### Computed formation energy and volume per atom for crystals that contain indium

The table below gives the formation energy and volume per atom of 14 crystals that contain indium, all calculated with r2SCAN+D3(BJ) in GPAW.

| crystal | structure | formation energy (eV/atom) | volume per atom (Å³) |
|---|---|---|---|
| GaInSe2 | R3m | -0.653 | 26.77 |
| Ga2In2Se3S | P3m1 | -0.674 | 26.10 |
| AlGaIn2Te4 | P3m1 | -0.431 | 33.13 |
| In2SeS | P-3m1 | -0.713 | 27.91 |
| In3AsP2 | P3m1 | -0.368 | 26.17 |
| Al2InAs2P | I-4m2 | -0.544 | 23.42 |
| In4Se3S | P3m1 | -0.689 | 28.49 |
| InSe | Pnnm | -0.648 | 26.27 |
| Ga5InTe6 | Cm | -0.424 | 31.18 |
| Ga2In6Te3Se5 | Pm | -0.549 | 30.48 |
| GaInTe2 | P-6m2 | -0.425 | 32.75 |
| GaIn3Se4 | Pm | -0.660 | 28.02 |
| In2TeSe | R3m | -0.542 | 32.30 |
| In3As2P | I-4m2 | -0.371 | 27.04 |

I can't see any clear relation between volume per atom and formation energy in this table.